We calculated the density and volume per atom of 8 crystals of three elements with revPBE in SIESTA 5.4.2, and the table summarizes the results. Keep in mind that the mean atomic mass is taken from the formula and is not an outcome of the calculations.

```
crystal   structure  density (g/cm³)  mean atomic mass (u)  volume per atom (Å³)
HfGeO4       P6_3mc              3.3                  52.5                  26.4
Ca2CdGe        Fmmm              4.1                  66.3                  26.8
ZnBeSe2        P3m1              4.5                  58.1                  21.4
Ta3NbS10       Pmm2              4.6                  68.3                  24.9
Ti3NbSi4       Pmmm              4.7                  43.6                  15.3
ZnGeN2         P3m1              5.6                  41.5                  12.4
YIn2N3        P-3m1              7.1                  60.1                  14.0
PbTiO3          R3m              7.6                  60.6                  13.3
```

Looking at the density column, the largest value is 7.6 g/cm³ for PbTiO3 and the smallest is 3.3 g/cm³ for HfGeO4. The volume per atom and the density tend to move in opposite directions here: a larger volume per atom usually comes with a lower density. Ca2CdGe and HfGeO4 go against this trend. Ca2CdGe has the larger volume per atom of the two (26.8 Å³ against 26.4 Å³), yet its density (4.1 g/cm³) is higher than that of HfGeO4 (3.3 g/cm³). Even though its atoms take up more room, Ca2CdGe ends up denser than HfGeO4. The reason is simply that the average atom in Ca2CdGe is heavier, at 66.3 u compared with 52.5 u. Of the crystals in the table, 3 contain germanium. Their mean density is 4.3 g/cm³, while the others average 5.7 g/cm³.